**Band gap and effective electron mass calculated for crystals of four elements**

In this example, 13 crystals of four elements are compared. Their band gap and effective electron mass were calculated with PBEsol, using SIESTA. No calculation is needed for the mean atomic mass, since it follows from the formula of each crystal. A band gap from PBEsol is usually smaller than the measured band gap of the same crystal.

<table>
<tr><th>crystal</th><th>structure</th><th>mean atomic mass (u)</th><th>band gap (eV)</th><th>electron mass (mₑ)</th></tr>
<tr><td>Al2InSbAs2</td><td>Imm2</td><td>73</td><td>0.5</td><td>0.058</td></tr>
<tr><td>BaCaHf2O6</td><td>Pm</td><td>63</td><td>3.4</td><td>0.542</td></tr>
<tr><td>Ba3Zr2HfO9</td><td>P4/mmm</td><td>61</td><td>3.1</td><td>0.470</td></tr>
<tr><td>CdAg2SiS4</td><td>I-42m</td><td>61</td><td>1.1</td><td>0.179</td></tr>
<tr><td>Cs2ScCuCl6</td><td>P-3m1</td><td>59</td><td>1.8</td><td>1.514</td></tr>
<tr><td>LaScTa2O8</td><td>Cm</td><td>56</td><td>3.2</td><td>1.287</td></tr>
<tr><td>Rb4TiPtF12</td><td>P-3m1</td><td>45</td><td>2.7</td><td>3.590</td></tr>
<tr><td>ZnCdGeO4</td><td>Pmma</td><td>45</td><td>0.6</td><td>0.165</td></tr>
<tr><td>AlGaInN3</td><td>P3m1</td><td>42</td><td>0.9</td><td>0.138</td></tr>
<tr><td>Li4Zn4SbP3</td><td>P-43m</td><td>42</td><td>0.4</td><td>0.120</td></tr>
<tr><td>Sc2GeSnO7</td><td>Cm</td><td>36</td><td>3.2</td><td>0.500</td></tr>
<tr><td>LaScAl2O6</td><td>I-42m</td><td>33</td><td>3.1</td><td>1.280</td></tr>
<tr><td>MgZn2Be2O5</td><td>Cm</td><td>25</td><td>2.4</td><td>0.340</td></tr>
</table>

For Rb4TiPtF12, the effective electron mass is largest in the table, at 3.590 mₑ. For Al2InSbAs2, it is smallest, at 0.058 mₑ. It can be seen that band gap and effective electron mass mostly rise together: the crystals with a larger band gap usually have a larger effective electron mass. The trend does not hold everywhere. Compared with Rb4TiPtF12, BaCaHf2O6 has a larger band gap (3.4 eV against 2.7 eV), but its effective electron mass is smaller (0.542 mₑ against 3.590 mₑ).